**Maximum atomic spin moment and maximum gap near the Fermi level computed for a set of point defects in crystals that contain zinc**

This table records the maximum atomic spin moment and maximum gap near the Fermi level obtained for 8 point defects in crystals that contain zinc. All values were calculated with PBE0 in VASP 6.6.1. The geometries had been relaxed with a different method, PBEsol, prior to these calculations.

| crystal | crystal structure | defect | max. spin moment of an atom (μB) | max. gap near the Fermi level (eV) |
|---|---|---|---|---|
| Mg2ZnCdS4 | Pm | Sb-doped, cell of 32 atoms | 0.33 | 1.3 |
| K4ZnP2 | R-3m | K vacancy (10-fold site), +1% biaxial strain in the (0001) plane, cell of 27 atoms | 0.07 | 1.3 |
| YZnCuP2 | P3m1 | P vacancy (next to 1 Cu and 3 Zn), cell of 29 atoms | 0.09 | 0.4 |
| ZnCr2O4 | spinel | Cr vacancy, cell of 27 atoms | 2.90 | 1.6 |
| Zn3Cd3Se2S4 | P3m1 | Bi-doped, cell of 36 atoms | 0.20 | 2.1 |
| MgZnO2 | R-3m | Zn vacancy, +2.4% biaxial strain in the (0001) plane, cell of 27 atoms | 0.18 | 3.9 |
| ZnHgSeS | P3m1 | Sb-doped, cell of 36 atoms | 0.22 | 1.0 |
| ZnHgS2 | P3m1 | Li-doped, cell of 36 atoms | 0.07 | 1.4 |

The calculated maximum gap near the Fermi level was largest for the Zn vacancy in MgZnO2 (3.9 eV) and smallest for the P vacancy in YZnCuP2 (0.4 eV). The maximum atomic spin moment showed no clear dependence on maximum gap near the Fermi level across the table.